Here are 7 crystals of space group I4/mmm with their band gap and lattice parameter a. The values come from r2SCAN calculations run in the unnamed plane-wave code. The mean atomic mass isn't a calculated result. It follows directly from the formula.

| crystal | band gap (eV) | mean atomic mass (u) | a (Å) |
|---|---|---|---|
| MoSi2 | 0.00 | 50.7 | 3.20 |
| WSi2 | 0.00 | 80.0 | 3.21 |
| MoGe2 | 0.00 | 80.4 | 3.32 |
| CsBrF | 2.88 | 77.3 | 4.30 |
| SnF4 | 4.22 | 38.9 | 4.08 |
| SrO2 | 3.48 | 39.9 | 3.54 |
| PbF4 | 2.72 | 56.6 | 4.29 |

The mean band gap is 3.27 eV among the 3 crystals that contain fluorine and 0.87 eV among the remaining ones. Crystals with a higher mean atomic mass mostly have a smaller band gap, though not in every case. A case that breaks the pattern is CsBrF. Its mean atomic mass is higher than that of MoSi2 (77.3 u vs. 50.7 u), and still its band gap is larger, 2.88 eV against 0.00 eV for MoSi2.